A table of transverse speed of sound, bulk modulus and Poisson's ratio for crystals of space group P1

We start with 7 crystals of space group P1. Their transverse speed of sound, bulk modulus and Poisson's ratio were calculated with PET-OMat-S in UPET, and the table shows the results.

```
crystal       transverse speed of sound (km/s)  bulk modulus (GPa)  Poisson's ratio
Co2NiPdSi4                                 3.1               191.2            0.348
Li2AlInSeS3                                2.5                38.9            0.287
Li6Sb2SeS5                                 2.5                19.6            0.149
ZnCdSn2As2P2                               2.4                52.6            0.267
TaNb2W3                                    2.1               228.2            0.367
Al8Ag3Au4Pt                                1.7                96.1            0.372
Hg4TeSeS2                                  1.4                41.7            0.353
```

At one end of the range is TaNb2W3, whose bulk modulus is highest in the table at 228.2 GPa, and at the other end is Li6Sb2SeS5, whose bulk modulus is lowest, at 19.6 GPa. The Poisson's ratio follows the bulk modulus fairly well here. In most pairs of crystals, the one with the higher bulk modulus also has the higher Poisson's ratio. Co2NiPdSi4 and Al8Ag3Au4Pt are an example that does not fit. Although the bulk modulus of Co2NiPdSi4 is higher (191.2 GPa, versus 96.1 GPa for Al8Ag3Au4Pt), its Poisson's ratio is lower (0.348, versus 0.372). The mean bulk modulus is 33.4 GPa for the 3 crystals that contain selenium and 142.0 GPa for all other crystals in the table.